### Table of volume per atom and effective electron mass for crystals that contain sodium

Below are the volume per atom and effective electron mass of 11 crystals that contain sodium. These were computed, not measured. We used MS2 as run in GPAW 26.7.0. No calculation was needed for the mean atomic mass. The formula fixed it.

| crystal | volume per atom (Å³) | mean atomic mass (u) | electron mass (mₑ) |
|---|---|---|---|
| Na3LiH4 (Pm-3m) | 12.300 | 10.0 | 0.63 |
| NaLi2P (Heusler) | 14.851 | 17.0 | 0.32 |
| NaLi2As (Heusler) | 16.176 | 27.9 | 0.30 |
| NaBeBi (P6_3/mmc) | 24.399 | 80.3 | 0.39 |
| NaBr (rock salt) | 26.191 | 51.4 | 0.34 |
| Na3LiCl4 (P-43m) | 26.578 | 27.2 | 0.50 |
| Na2HI (P4/mmm) | 27.270 | 43.5 | 0.44 |
| NaLaSe2 (R-3m) | 28.195 | 80.0 | 0.58 |
| Na2Te (antifluorite) | 31.843 | 57.9 | 0.25 |
| Na3LiBr4 (P-43m) | 32.058 | 49.4 | 0.43 |
| Na3LiI4 (P-43m) | 41.087 | 72.9 | 0.38 |

No clear pattern connected effective electron mass with mean atomic mass among these crystals.